For 10 point defects in crystals that contain oxygen, the maximum atomic spin moment and change in volume per atom were calculated with PBEsol, using VASP, and the results are collected in the following table.

```
crystal     crystal structure                                                               defect  max. spin moment of an atom (μB)  change in volume (%)
SiO2                       C2                                           Ga-doped, cell of 24 atoms                               0.2                 2.989
In2Si2O7                 C2/m                                           Sb-doped, cell of 33 atoms                               0.2                 2.692
SiGe2SnO8                  C2                                           Bi-doped, cell of 24 atoms                               0.2                 6.068
AlCuO2               P6_3/mmc                                            P-doped, cell of 32 atoms                               0.3                 4.832
Ba2TiSnO6               Fm-3m                                                              4.17% P                               0.3                 3.913
Ba3HfTi2O9               Amm2                                                              5.56% N                               0.5                 0.452
Mg5ZnO6                  C2/m                                                               10% Cu                               0.6                −0.038
HfO2                 P4_2/nmc  Ta-doped, +0.5% biaxial strain in the (001) plane, cell of 24 atoms                               0.7                −0.649
MgZnO2                    R3m                                           Ni-doped, cell of 32 atoms                               1.5                −0.256
NbFeO4                  I-4m2                                           Mg-doped, cell of 36 atoms                               3.7                 0.092
```

In general, the change in volume per atom decreases as the maximum atomic spin moment increases, although the correspondence is not strict. P-doped AlCuO2 departs from this tendency. Its maximum atomic spin moment is larger than that of Sb-doped In2Si2O7 (0.3 μB against 0.2 μB), yet its change in volume per atom is larger (4.832 % against 2.692 %).